**Density of states near the Fermi level, distance to the site's neighbours and change in volume per atom computed for point defects in crystals that contain tungsten**

The table lists density of states near the Fermi level, distance to the site's neighbours and change in volume per atom for 8 point defects in crystals that contain tungsten, calculated with PBEsol in VASP.

```json
[
  {"crystal": "Ti3Al11W2", "crystal structure": "P4mm", "defect": "9.09% Sn", "DOS within 0.4 eV of the Fermi level (states/eV per atom)": 0.471, "mean distance to neighbours (Å)": 2.8657, "change in volume (%)": 2.806},
  {"crystal": "Cu5W", "crystal structure": "P6_322", "defect": "16.7% Nb", "DOS within 0.4 eV of the Fermi level (states/eV per atom)": 0.644, "mean distance to neighbours (Å)": 2.6114, "change in volume (%)": 0.475},
  {"crystal": "Co2Ni2WSi7", "crystal structure": "R3m", "defect": "14.3% Ga", "DOS within 0.4 eV of the Fermi level (states/eV per atom)": 0.282, "mean distance to neighbours (Å)": 2.6067, "change in volume (%)": 0.951},
  {"crystal": "Ta2W3CN4", "crystal structure": "P-6m2", "defect": "P-doped, cell of 40 atoms", "DOS within 0.4 eV of the Fermi level (states/eV per atom)": 0.361, "mean distance to neighbours (Å)": 2.3266, "change in volume (%)": 1.938},
  {"crystal": "Ti4WC5", "crystal structure": "R-3m", "defect": "5% S", "DOS within 0.4 eV of the Fermi level (states/eV per atom)": 0.293, "mean distance to neighbours (Å)": 2.2962, "change in volume (%)": 2.099},
  {"crystal": "NiWP", "crystal structure": "P-62m", "defect": "S-doped, cell of 27 atoms", "DOS within 0.4 eV of the Fermi level (states/eV per atom)": 0.597, "mean distance to neighbours (Å)": 2.2249, "change in volume (%)": -0.016},
  {"crystal": "Ta2WMo2C5", "crystal structure": "P3m1", "defect": "Fe-doped, cell of 40 atoms", "DOS within 0.4 eV of the Fermi level (states/eV per atom)": 0.381, "mean distance to neighbours (Å)": 2.1551, "change in volume (%)": -1.044},
  {"crystal": "W2C", "crystal structure": "P-31m", "defect": "5.56% Ti", "DOS within 0.4 eV of the Fermi level (states/eV per atom)": 0.506, "mean distance to neighbours (Å)": 2.1002, "change in volume (%)": -0.158}
]
```

Ti3Al11W2 with 9.09% Sn has the largest change in volume per atom (2.806 %), Fe-doped Ta2WMo2C5 the smallest change in volume per atom (-1.044 %). Where the change in volume per atom is larger, the distance to the site's neighbours is mostly larger as well. Compared with Cu5W with 16.7% Nb, Ti4WC5 with 5% S has the larger change in volume per atom (2.099 % against 0.475 %), yet its distance to the site's neighbours of 2.2962 Å is smaller than the 2.6114 Å of Cu5W with 16.7% Nb.